Calculated minimum direct gaps for crystals of space group R-3c

Table of minimum direct gaps, calculated with PBE in CP2K 2026.2, covering 9 crystals of space group R-3c. These calculations use geometries relaxed earlier with r2SCAN. The column of mean atomic mass was worked out from the formulae, not calculated.

\begin{tabular}{lrr}
\hline
crystal & mean atomic mass (u) & minimum direct gap (eV) \\
\hline
Ca4PdO6 & 33.0 & 1.8 \\
AlInO3 & 38.0 & 2.2 \\
LaAlO3 & 42.8 & 3.9 \\
Y2O3 & 45.2 & 4.7 \\
LuAlO3 & 50.0 & 5.2 \\
In2O3 & 55.5 & 1.2 \\
AlBiO3 & 56.8 & 2.6 \\
Ba4PdO6 & 68.3 & 1.4 \\
Bi2O3 & 93.2 & 2.6 \\
\hline
\end{tabular}

Range of minimum direct gap: from 1.2 eV for In2O3 up to 5.2 eV for LuAlO3. The mean atomic mass does not follow the minimum direct gap in any obvious way across these crystals.